The table lists the effective electron mass and density of 10 crystals of three elements. All values were calculated with rev-vdW-DF2 in VASP.

| crystal | electron mass (mₑ) | density (g/cm³) |
|---|---|---|
| PdSeO3 (P2_1/m) | 1.799 | 5.1 |
| NbCl3O (P4_2/mnm) | 1.111 | 3.2 |
| BaSnO2 (P4/nmm) | 0.869 | 6.1 |
| MgSn7O8 (R3m) | 0.839 | 5.6 |
| WMoS4 (Pmma) | 0.618 | 6.3 |
| CdGeO2 (P4/nmm) | 0.556 | 6.1 |
| GePb7O8 (Cm) | 0.424 | 9.2 |
| WMoS6 (P4cc) | 0.377 | 4.1 |
| Mg3I5Cl (P31m) | 0.262 | 4.2 |
| Sn8Se5S3 (Cm) | 0.210 | 5.7 |

Knowing the density of a crystal here does not help predict its effective electron mass. The effective electron mass is largest for PdSeO3 and smallest for Sn8Se5S3. The values are 1.799 mₑ and 0.210 mₑ. Mean effective electron mass: 0.933 mₑ for the 6 crystals that contain oxygen, 0.367 mₑ for the others.